**The elastic constant C11, formation energy and shear modulus of crystals that contain phosphorus**

The following table contains the elastic constant C11, formation energy and shear modulus of 6 crystals that contain phosphorus. These values were obtained by calculation with optB88-vdW, run in SIESTA 5.4.2.

| crystal | C11 (GPa) | formation energy (eV/atom) | shear modulus (GPa) |
|---|---|---|---|
| Y4PN3 (Pm-3m) | 276 | -1.824 | 98.66 |
| Y2PN (P4/mmm) | 214 | -1.667 | 82.12 |
| Y4PTe3 (Pm-3m) | 177 | -1.438 | 33.95 |
| La2PN (P4/mmm) | 155 | -1.422 | 54.64 |
| CdPSe3 (R-3) | 79 | -0.306 | 16.31 |
| GaBAsP (R3m) | 183 | -0.137 | 67.75 |

The shear modulus and the elastic constant C11 generally rose together: a higher shear modulus mostly went with a higher elastic constant C11. This tendency did not hold for La2PN and Y4PTe3. Although La2PN had the higher shear modulus (54.64 GPa against 33.95 GPa), its elastic constant C11 of 155 GPa was lower than the 177 GPa of Y4PTe3. No crystal in the table exceeded Y4PN3 in elastic constant C11 (276 GPa), and none fell below CdPSe3 (79 GPa).